The density and volume per atom shown below were not measured but calculated, with PBE in the unnamed plane-wave code, for 10 crystals that contain yttrium. One column needs no calculation at all: the mean atomic mass comes straight from the formula of each crystal.

```
crystal                   mean atomic mass (u)  density (g/cm³)  volume per atom (Å³)
YRuW3 (cubic perovskite)                   148             11.4                 21.60
Li3YPdIr3 (R-3m)                            99             10.8                 15.19
YZr2 (cubic Laves)                          90              5.6                 26.59
YTiGeAs3 (R3)                               72              5.4                 22.15
Y2Mo2C (I4/mmm)                             76              5.2                 24.28
Y2S (I4_1/amd)                              70              4.4                 26.68
YGaC2N2 (C2/m)                              35              4.3                 13.40
Y3F2 (Pmmm)                                 61              4.3                 23.38
YSiF3 (P4/mbm)                              35              2.5                 23.22
Li2YAl3 (P6/mmm)                            31              2.3                 21.73
```

If we sort the table by volume per atom, Y2S comes out on top with 26.68 Å³, and YGaC2N2 sits at the bottom with 13.40 Å³. Knowing the volume per atom of a crystal in this table does not tell us much about its density, since the two show no clear relation here. Throughout this example we use the fact that density is the mean atomic mass divided by the volume per atom. When the mass is in u and the volume in Å³, a factor of 1.6605 converts the result to g/cm³.